**Computed Fermi velocity, volume per atom and net spin moment per atom for a set of crystals of space group P4/mmm**

The table lists the Fermi velocity, volume per atom and net spin moment per atom of 10 crystals of space group P4/mmm, calculated with LDA in VASP 6.6.1. The mean atomic mass was not calculated but followed directly from the formula of each crystal.

\begin{tabular}{lrrrr}
\hline
crystal & mean Fermi velocity (×10⁵ m/s) & volume per atom (Å³) & net moment per atom (μB) & mean atomic mass (u) \\
\hline
MnRh & 4.4 & 11.8 & 0.453 & 79 \\
FePt & 4.4 & 13.1 & 1.513 & 125 \\
TiTaCu2 & 2.1 & 13.8 & 0.000 & 89 \\
Al2CoNi & 4.0 & 11.2 & 0.000 & 43 \\
MnGa & 4.7 & 12.2 & 1.116 & 62 \\
Ta2MnFe & 3.3 & 13.5 & 0.150 & 118 \\
MnAl2Ni & 4.0 & 11.8 & 0.470 & 42 \\
ScTa2Fe & 2.8 & 16.1 & 0.134 & 116 \\
CoNiGe2 & 3.7 & 11.9 & 0.043 & 66 \\
ZrCrN2 & 5.3 & 10.3 & 0.668 & 43 \\
\hline
\end{tabular}

On the whole, the Fermi velocity and the net spin moment per atom rose together: crystals whose Fermi velocity was higher mostly also had a larger net spin moment per atom. For Al2CoNi and Ta2MnFe, the relation was reversed: Al2CoNi had the higher Fermi velocity (4.0 ×10⁵ m/s, compared with 3.3 ×10⁵ m/s), yet its net spin moment per atom (0.000 μB) was smaller than that of Ta2MnFe (0.150 μB). The mean Fermi velocity was 2.7 ×10⁵ m/s among the 3 crystals that contain tantalum and 4.4 ×10⁵ m/s among those that did not.